The table lists the maximum shift of a host atom and density of states near the Fermi level of 15 nitrogen interstitials in crystals that contain silicon, which we calculate with PBEsol in VASP.

| crystal | crystal structure | defect | max. shift of a host atom (Å) | DOS within 0.4 eV of the Fermi level (states/eV per atom) |
|---|---|---|---|---|
| Ta5Si3 | P6_3/mcm | N interstitial, cell of 33 atoms | 0.070 | 0.5 |
| YTaCu2Si4 | P4mm | N interstitial, cell of 33 atoms | 0.376 | 0.3 |
| CaSi | Cmcm | N interstitial, cell of 33 atoms | 0.230 | 0.4 |
| WMoSi4 | Cmme | N interstitial, cell of 37 atoms | 0.220 | 0.2 |
| TiSi | Cmmm | N interstitial, cell of 33 atoms | 0.396 | 0.6 |
| CoSi2 | fluorite | N interstitial, cell of 25 atoms | 0.338 | 0.3 |
| CoNiSi4 | Pmmn | N interstitial, cell of 25 atoms | 0.288 | 0.2 |
| Mg14SiSb | P-6m2 | N interstitial, cell of 33 atoms | 0.138 | 0.4 |
| HfTiMo2Si4 | Pm | N interstitial, cell of 33 atoms | 0.383 | 0.5 |
| WSiGe | I4mm | N interstitial, cell of 28 atoms | 0.218 | 0.2 |
| Ta4ZnSiC2 | P-6m2 | N interstitial, cell of 33 atoms | 0.149 | 0.4 |
| WSi2 | I4/mmm | N interstitial, cell of 28 atoms | 0.220 | 0.2 |
| NiSi2 | fluorite | N interstitial, cell of 25 atoms | 0.323 | 0.3 |
| Si | I4_1/amd | N interstitial, cell of 33 atoms | 0.421 | 0.4 |
| Pt4Si3Ge | Pmc2_1 | N interstitial, cell of 33 atoms | 0.652 | 0.2 |

The N interstitial in Pt4Si3Ge has the largest maximum shift of a host atom in the table, 0.652 Å, and the N interstitial in Ta5Si3 has the smallest maximum shift of a host atom, 0.070 Å. For these crystals, the density of states near the Fermi level tells us little about the maximum shift of a host atom: the two show no clear relation.